Defect formation energy and density of states near the Fermi level: calculated values for point defects in crystals that contain niobium

For 6 point defects in crystals that contain niobium, the defect formation energy and density of states near the Fermi level were calculated with PBE+D3(BJ) in the unnamed code. The results are listed in the table below.

<table>
<tr><th>crystal</th><th>crystal structure</th><th>defect</th><th>defect formation energy (eV)</th><th>DOS within 0.4 eV of the Fermi level (states/eV per atom)</th></tr>
<tr><td>ZrHf2Nb2S10</td><td>Cm</td><td>Hf-on-Nb antisite (site 1 of 2), cell of 30 atoms</td><td>−1.49</td><td>0.25</td></tr>
<tr><td>NbWSeS3</td><td>P3m1</td><td>H interstitial, cell of 25 atoms</td><td>−0.47</td><td>0.28</td></tr>
<tr><td>HfNb2SnS8</td><td>P3m1</td><td>Nb interstitial, cell of 49 atoms</td><td>−1.37</td><td>0.36</td></tr>
<tr><td>NbVW2S8</td><td>Pmm2</td><td>V-on-W antisite (site 2 of 2), cell of 24 atoms</td><td>−0.01</td><td>0.43</td></tr>
<tr><td>TiNbS4</td><td>P-6m2</td><td>Ti-on-Nb antisite, cell of 24 atoms</td><td>−0.12</td><td>0.51</td></tr>
<tr><td>Ta3NbSeS7</td><td>P3m1</td><td>S vacancy (site 5 of 7), cell of 35 atoms</td><td>3.01</td><td>0.59</td></tr>
</table>

With some exceptions, the crystals with higher densities of states near the Fermi level are also those with higher defect formation energies. The tendency does not hold for the Nb interstitial in HfNb2SnS8 and the H interstitial in NbWSeS3. The density of states near the Fermi level of the Nb interstitial in HfNb2SnS8, 0.36 states/eV per atom, is higher than that of the H interstitial in NbWSeS3, 0.28 states/eV per atom, but its defect formation energy, −1.37 eV, is lower than the −0.47 eV of the H interstitial in NbWSeS3. No crystal in the table exceeds the density of states near the Fermi level of the S vacancy in Ta3NbSeS7, which is 0.59 states/eV per atom, and none falls below that of the Hf-on-Nb antisite in ZrHf2Nb2S10, which is 0.25 states/eV per atom.

Here the defects are neutral. In computing their energies, atoms are taken from or returned to the pure elements.